Calculation setup: PBE, code VASP 6.6.1. The table gives change in volume per atom and distance to the site's neighbours for 19 point defects in crystals that contain mercury.

| crystal | crystal structure | defect | change in volume (%) | mean distance to neighbours (Å) |
|---|---|---|---|---|
| CdHgTeS | Pmm2 | I-doped, cell of 32 atoms | 1.6 | 3.161 |
| Mg5Hg3 | P6_3/mcm | Zn-doped, cell of 32 atoms | -0.9 | 3.011 |
| MnHgTe2 | P-4m2 | In-doped, cell of 32 atoms | 0.7 | 2.891 |
| HgTe | zinc blende | 25% Bi | 1.6 | 2.884 |
| CdHg6Te5Se2 | R3m | 20% Sb | -0.8 | 2.837 |
| LiMgHgPd | F-43m | Au-doped, cell of 32 atoms | -0.8 | 2.790 |
| HgCdTe2 | R3m | Au-doped, cell of 28 atoms | -1.4 | 2.747 |
| NaLiHg | P-6m2 | Cu-doped, cell of 36 atoms | -0.8 | 2.727 |
| Cd5HgSe4S2 | P3m1 | 20% In | 3.0 | 2.723 |
| ZnCdHgTe3 | P3m1 | Al-doped, cell of 24 atoms | -0.3 | 2.692 |
| Hg4Pt | Im-3m | 5% Mg | -0.5 | 2.681 |
| Cd2HgS3 | P3m1 | In-doped, cell of 24 atoms | 1.2 | 2.541 |
| MgZn2HgS4 | P3m1 | As-doped, cell of 32 atoms | 0.6 | 2.529 |
| Cd2HgSeS2 | P3m1 | P-doped, cell of 36 atoms | 0.0 | 2.524 |
| Cd3HgSe2S2 | Pmm2 | P-doped, cell of 32 atoms | -1.0 | 2.504 |
| Zn3HgSeS3 | P3m1 | Ga-doped, cell of 32 atoms | -0.5 | 2.492 |
| Zn3CdHg2Se6 | Cm | 11.1% Al | 1.2 | 2.479 |
| ZnHgC2O6 | R-3 | Bi-doped, cell of 40 atoms | 3.2 | 2.424 |
| Cd4HgS5 | R3m | N-doped, cell of 30 atoms | -3.0 | 2.214 |

The largest change in volume per atom in the table belongs to Bi-doped ZnHgC2O6 (3.2 %), the smallest to N-doped Cd4HgS5 (-3.0 %). I see no consistent connection between distance to the site's neighbours and change in volume per atom in these data.